Below are 7 point defects in crystals that contain tin with their distance to the site's neighbours and maximum gap near the Fermi level, all calculated with r2SCAN using VASP.

| crystal | crystal structure | defect | mean distance to neighbours (Å) | max. gap near the Fermi level (eV) |
|---|---|---|---|---|
| Ge2SnN4 | P2_1/m | Si-doped, cell of 28 atoms | 1.76 | 1.8 |
| SiGe2Sn3N8 | Imm2 | Al-doped, cell of 28 atoms | 2.06 | 1.6 |
| Zn2Sn3O8 | P6_3mc | F-doped, cell of 26 atoms | 2.24 | 1.7 |
| ZnSnP2 | I-42d | Nb-doped, cell of 32 atoms | 2.43 | 0.3 |
| MgSnP2S6 | – | Hg-doped, sheet, cell of 30 atoms | 2.50 | 1.6 |
| Cu2ZnSnS4 | I-42m | Hg-doped, cell of 32 atoms | 2.54 | 0.3 |
| ZrSn2S6 | – | 16.7% P, sheet | 2.65 | 0.4 |

The distance to the site's neighbours ranges from 1.76 Å for Si-doped Ge2SnN4 to 2.65 Å for ZrSn2S6 with 16.7% P. Crystals with a larger maximum gap near the Fermi level mostly have a smaller distance to the site's neighbours. ZrSn2S6 with 16.7% P breaks this tendency: its maximum gap near the Fermi level is larger than that of Nb-doped ZnSnP2 (0.4 eV against 0.3 eV), yet its distance to the site's neighbours is larger (2.65 Å against 2.43 Å).